The table lists minimum optical phonon frequency, maximum zone-centre phonon frequency without LO shift, lattice parameter a and density for 15 crystals of space group P3m1 that contain carbon, all calculated with PBEsol in VASP.

<table>
<tr><th>crystal</th><th>min. optical phonon at Γ (cm⁻¹)</th><th>max. phonon at Γ, no LO shift (cm⁻¹)</th><th>a (Å)</th><th>density (g/cm³)</th></tr>
<tr><td>SrMg2CO</td><td>127.95</td><td>500</td><td>3.7348</td><td>3.523</td></tr>
<tr><td>Sn2PbC3</td><td>66.34</td><td>631</td><td>3.6116</td><td>7.973</td></tr>
<tr><td>Si5C</td><td>95.74</td><td>720</td><td>3.5683</td><td>2.548</td></tr>
<tr><td>HgSiCS</td><td>40.81</td><td>647</td><td>3.3290</td><td>7.227</td></tr>
<tr><td>Si2PbC3</td><td>102.76</td><td>866</td><td>3.2823</td><td>6.522</td></tr>
<tr><td>InSiCN</td><td>155.03</td><td>804</td><td>3.2504</td><td>5.590</td></tr>
<tr><td>Hf2TiCN2</td><td>105.49</td><td>619</td><td>3.1550</td><td>11.220</td></tr>
<tr><td>ZrSi7C8</td><td>−40.26</td><td>908</td><td>3.1237</td><td>3.625</td></tr>
<tr><td>HfMoC</td><td>130.22</td><td>636</td><td>3.1042</td><td>11.495</td></tr>
<tr><td>WMoC</td><td>171.27</td><td>635</td><td>3.0339</td><td>13.105</td></tr>
<tr><td>NbCrC</td><td>218.35</td><td>670</td><td>2.9866</td><td>7.441</td></tr>
<tr><td>TaNb2CN2</td><td>135.94</td><td>685</td><td>2.9627</td><td>10.390</td></tr>
<tr><td>VMoSiC</td><td>209.73</td><td>652</td><td>2.8567</td><td>6.636</td></tr>
<tr><td>TiMo3CN3</td><td>139.20</td><td>696</td><td>2.8527</td><td>8.229</td></tr>
<tr><td>GeC5</td><td>225.60</td><td>1238</td><td>2.7666</td><td>4.826</td></tr>
</table>

- As a rule, though with exceptions, the lattice parameter a is smaller in crystals whose minimum optical phonon frequency is higher.
- Compared with ZrSi7C8, SrMg2CO has a higher minimum optical phonon frequency, 127.95 cm⁻¹ against −40.26 cm⁻¹, and nevertheless a larger lattice parameter a, 3.7348 Å against 3.1237 Å.
- Those that contain molybdenum, 4 in number, average a lattice parameter a of 2.9619 Å. For the other crystals the mean is 3.2519 Å.

Imaginary frequencies are written as negative numbers in the phonon table. Any one of them shows that the structure is unstable in this form.